Crystals of space group P3m1 that contain carbon: maximum zone-centre phonon frequency without LO shift, elastic constant C33 and lattice parameter a

This table covers 16 crystals of space group P3m1 that contain carbon. For each one it gives the maximum zone-centre phonon frequency without LO shift, elastic constant C33 and lattice parameter a. We calculated these with PBEsol, using VASP.

```
crystal     max. phonon at Γ, no LO shift (cm⁻¹)  C33 (GPa)   a (Å)
HfTiCN                                    724.30      558.8  3.0733
Si3GeC4                                   884.64      519.5  3.1145
NbWC                                      668.81      511.7  3.0784
Hf2TaC2N                                  640.90      510.6  3.2026
ZrHf2C2N                                  655.80      495.3  3.2487
TaNbC                                     651.41      483.5  3.1027
NbCrC                                     670.42      434.0  2.9866
NbSi2C3                                   778.62      428.6  3.1555
ZrWC                                      631.50      424.5  3.1164
Si2PbC3                                   865.88      406.5  3.2823
VSiC2                                     795.89      371.9  3.0980
Si3GeC2                                   879.43      366.1  3.2105
ZrNb3Al2C2                                642.90      287.6  3.1298
Si5C                                      720.04      266.4  3.5683
Si7C                                      710.24      261.7  3.6350
ZrHfAsC                                   533.22      225.1  3.3950
```

HfTiCN has the highest elastic constant C33 in the table, at 558.8 GPa. ZrHfAsC has the lowest elastic constant C33, at 225.1 GPa. The elastic constant C33 and the lattice parameter a tend to move in opposite directions. A crystal with a higher elastic constant C33 usually has a smaller lattice parameter a. An exception is Hf2TaC2N. Its elastic constant C33 is higher than that of VSiC2, at 510.6 GPa against 371.9 GPa. Its lattice parameter a is larger, though, at 3.2026 Å against 3.0980 Å. One more exception is Si3GeC4 compared with NbCrC. Its elastic constant C33 is higher, 519.5 GPa against 434.0 GPa. Its lattice parameter a is larger, 3.1145 Å against 2.9866 Å. Taking only the 3 crystals that contain nitrogen, the mean elastic constant C33 is 521.6 GPa. Taking all the others, it is 383.6 GPa.